The table below lists the longitudinal speed of sound and maximum zone-centre phonon frequency without LO shift of 16 elemental crystals, all calculated with PET-MAD-S 1.6 in UPET.

```
crystal        longitudinal speed of sound (km/s)  max. phonon at Γ, no LO shift (cm⁻¹)
Hf (hcp)                                      3.3                                109.85
Te (P3_121)                                   2.2                                137.83
Zr (hcp)                                      4.4                                155.11
Sb (R-3m)                                     3.1                                160.08
Ag (hcp)                                      3.5                                160.53
Pd (hcp)                                      4.3                                216.32
Ti (P6/mmm)                                   6.2                                217.06
Ru (hcp)                                      6.1                                227.92
Ge (Ia-3)                                     4.5                                247.88
Cu (hcp)                                      4.7                                255.61
Mg (hcp)                                      6.1                                256.54
Ge (diamond)                                  4.5                                285.64
Ge (P6_3/mmc)                                 4.6                                288.10
Al (hcp)                                      6.7                                331.23
Si (Ia-3)                                     8.2                                453.42
C (diamond)                                  17.3                               1263.94
```

- Where the longitudinal speed of sound is higher, the maximum zone-centre phonon frequency without LO shift is mostly higher as well, though not in every case.
- It does not hold for Ti against Ge (diamond): longitudinal speed of sound 6.2 km/s against 4.5 km/s, but maximum zone-centre phonon frequency without LO shift 217.06 cm⁻¹ against 285.64 cm⁻¹, so the maximum zone-centre phonon frequency without LO shift of Ti is lower.
- For longitudinal speed of sound, the extremes are C at 17.3 km/s and Te at 2.2 km/s, the former being the highest and the latter the lowest in the set.